Gap between filled and empty levels and maximum atomic spin moment of point defects in crystals that contain nitrogen

Calculated values of gap between filled and empty levels and maximum atomic spin moment are given for 6 point defects in crystals that contain nitrogen. The calculations used DD-r2SCANH in VASP 6.6.1. The crystal structures had been relaxed beforehand with r2SCAN.

| crystal | crystal structure | defect | gap between filled and empty levels (eV) | max. spin moment of an atom (μB) |
|---|---|---|---|---|
| GaN | zinc blende | Au-doped, cell of 32 atoms | 0.000 | 0.50 |
| Mg3WN4 | Pmn2_1 | V-doped, cell of 32 atoms | 1.520 | 0.29 |
| Si2N2O | Cmc2_1 | Na-doped, cell of 30 atoms | 2.853 | 0.63 |
| ZnSiN2 | I-42d | Cu-doped, cell of 40 atoms | 3.203 | 0.68 |
| CuCSN | R3m | 25% Co | 3.336 | 1.87 |
| Si3N4 | P6_3/m | Cr-doped, cell of 28 atoms | 3.527 | 1.98 |

The gap between filled and empty levels and the maximum atomic spin moment broadly move together: crystals with a larger gap between filled and empty levels generally have a larger maximum atomic spin moment. V-doped Mg3WN4 and Au-doped GaN run against this: V-doped Mg3WN4 has the larger gap between filled and empty levels (1.520 eV against 0.000 eV), yet its maximum atomic spin moment is smaller, 0.29 μB against 0.50 μB. Cr-doped Si3N4 has the largest maximum atomic spin moment (1.98 μB), while V-doped Mg3WN4 has the smallest maximum atomic spin moment (0.29 μB).